# Calculated maximum atomic spin moment, density of states near the Fermi level and degree of spin polarisation near the Fermi level for crystals that contain palladium

For 10 crystals that contain palladium, we compute the maximum atomic spin moment, density of states near the Fermi level and degree of spin polarisation near the Fermi level with LAK, using VASP, and collect the results in the table below. Before these calculations, we relax the crystal structures with PBEsol.

| crystal | structure | max. spin moment of an atom (μB) | DOS within 0.2 eV of the Fermi level (states/eV per atom) | degree of spin polarisation (%) |
|---|---|---|---|---|
| NiPd | R-3m | 0.93 | 1.0 | 73.27 |
| Ni6PdPt | P4/mmm | 0.94 | 1.1 | 74.23 |
| Ni2PdPt | Cmmm | 0.99 | 0.9 | 69.64 |
| AlGaCoPd | P4mm | 1.14 | 0.3 | 2.02 |
| VPdPtSi | Pmc2_1 | 1.98 | 0.4 | 4.75 |
| Co3Ni2Pd3 | Pmm2 | 2.17 | 0.7 | 68.03 |
| Fe3Pd | Cmmm | 3.02 | 0.7 | 65.65 |
| FeCoNiPd | Pmmm | 3.19 | 0.4 | 33.60 |
| FePd3 | C2/m | 3.43 | 0.7 | 68.20 |
| MnFeNi3Pd3 | Pmm2 | 3.90 | 0.4 | 45.12 |

The density of states near the Fermi level and the degree of spin polarisation near the Fermi level mostly rise together: a higher density of states near the Fermi level usually comes with a higher degree of spin polarisation near the Fermi level. Ni6PdPt has the highest degree of spin polarisation near the Fermi level in the table (74.23 %), and AlGaCoPd has the lowest degree of spin polarisation near the Fermi level (2.02 %). Averaged over the 6 crystals that contain nickel, the degree of spin polarisation near the Fermi level is 60.65 %. For the remaining crystals, the mean is 35.16 %.